In-plane Young's modulus and mean nearest-neighbour distance across a set of sheets that contain gallium

Using PBE calculations run in GPAW 26.7.0, the in-plane Young's modulus and mean nearest-neighbour distance were determined for 12 sheets that contain gallium. The results are shown below.

| crystal | in-plane Young's modulus (N/m) | mean nearest-neighbour distance (Å) |
|---|---|---|
| ZnGa2Se4 | 92 | 2.450 |
| AlGaSe2 | 66 | 2.466 |
| Ga6Te2SeS3 | 64 | 2.478 |
| GaSe | 66 | 2.479 |
| GaInSe3 | 66 | 2.527 |
| GaInSeS | 57 | 2.531 |
| AlGa5Se6 | 66 | 2.477 |
| GaTe | 54 | 2.581 |
| AlGaTe2 | 55 | 2.607 |
| Ga6TeSe3S2 | 66 | 2.463 |
| GaInS3 | 81 | 2.389 |
| Ga6TeSe2S3 | 67 | 2.458 |

- The two ends of the range in mean nearest-neighbour distance are marked by AlGaTe2, with 2.607 Å, and by GaInS3, with 2.389 Å.
- On the whole, the mean nearest-neighbour distance runs against the in-plane Young's modulus, with crystals of higher in-plane Young's modulus mostly showing a smaller mean nearest-neighbour distance.
- A counterexample is provided by GaInSe3, whose in-plane Young's modulus of 66 N/m is higher than the 64 N/m of Ga6Te2SeS3, while its mean nearest-neighbour distance of 2.527 Å is larger than that of Ga6Te2SeS3, which is 2.478 Å.